Calculated Poisson's ratio and mean nearest-neighbour distance of crystals that contain arsenic

The table below holds the Poisson's ratio and mean nearest-neighbour distance of 8 crystals that contain arsenic, obtained from GFN1-xTB calculations performed in tblite 0.8.0.

| crystal | Poisson's ratio | mean nearest-neighbour distance (Å) |
|---|---|---|
| In3AsP2 (I-4m2) | 0.3495 | 2.59 |
| In3AsP2 (Pmn2_1) | 0.3493 | 2.59 |
| GaIn2AsP2 (I-4m2) | 0.3393 | 2.51 |
| Ga3In2As5 (Imm2) | 0.3219 | 2.47 |
| Al2AsP (Pm) | 0.2921 | 2.39 |
| Al3AsP2 (P3m1) | 0.2863 | 2.39 |
| AlGa2As2P (P3m1) | 0.2763 | 2.43 |
| B4AsP3 (Amm2) | 0.1734 | 1.99 |

At the extremes of Poisson's ratio lie In3AsP2 (I-4m2), with 0.3495, and B4AsP3, with 0.1734. In most cases, the Poisson's ratio is higher where the mean nearest-neighbour distance is larger.

Compared with Al2AsP, AlGa2As2P has a larger mean nearest-neighbour distance, 2.43 Å against 2.39 Å, and nevertheless a lower Poisson's ratio, 0.2763 against 0.2921. The 4 crystals that contain indium have a mean Poisson's ratio of 0.3400, the others one of 0.2570.